# A table of effective electron mass, effective hole mass and band gap for crystals that contain selenium

For 16 crystals that contain selenium we calculated the effective electron mass, effective hole mass and band gap with LDA, using GPAW, and the results are collected in the table below. The crystal structures had been relaxed beforehand with rev-vdW-DF2. The mean atomic mass needs no calculation, as it follows from the formula alone.

```
crystal       structure  electron mass (mₑ)  hole mass (mₑ)  band gap (eV)  mean atomic mass (u)
Ge6Sn2Se7S           Cm                0.22           0.336            0.6                 78.63
Ge8TeSe5S2           Pm                0.26           0.404            0.6                 72.98
Ge7SnTe3Se5          Pm                0.26           0.307            0.3                 87.80
Sn2H2Se            C2/m                0.27           0.276            0.4                 63.68
PtSn3Se8           C2/m                0.33           0.282            0.3                 98.58
Pb4TeSe2S            Pm                0.34           0.229            0.3                143.30
W2Te3Se           P-6m2                0.46           0.602            0.4                138.24
HfSn2SeS5          P3m1                0.46           0.543            0.5                 72.80
ZrHfSn2Se4S4       P3m1                0.50           0.621            0.4                 79.27
WMo3Te6SeS           Pm                0.53           1.859            0.7                112.36
MoTeSe           P6_3mc                0.53           1.169            0.6                100.84
PtSnP2Se6            C2                0.55           1.917            0.5                 84.96
MoSe2          P6_3/mmc                0.56           0.988            0.8                 84.63
WMoSe4            P-3m1                0.57           1.016            0.8                 99.28
MoTeSe            P-3m1                0.58           1.173            0.4                100.84
CrWSe4            P-6m2                1.39           1.398            0.3                 91.95
```

Across the table, the effective electron mass ranges from 0.22 mₑ for Ge6Sn2Se7S to 1.39 mₑ for CrWSe4. On the whole, crystals with a larger effective electron mass also tend to have a larger effective hole mass, although the trend is not without exceptions.

A counterexample is Pb4TeSe2S, whose effective electron mass (0.34 mₑ) is larger than that of Ge6Sn2Se7S (0.22 mₑ) but whose effective hole mass (0.229 mₑ) is smaller than the value for Ge6Sn2Se7S (0.336 mₑ). PtSnP2Se6 and MoSe2 have nearly the same effective electron mass (0.55 mₑ and 0.56 mₑ), yet their effective hole mass differs clearly, 1.917 mₑ against 0.988 mₑ. The mean effective electron mass is 0.74 mₑ among the 4 crystals that contain tungsten and 0.41 mₑ among those that do not.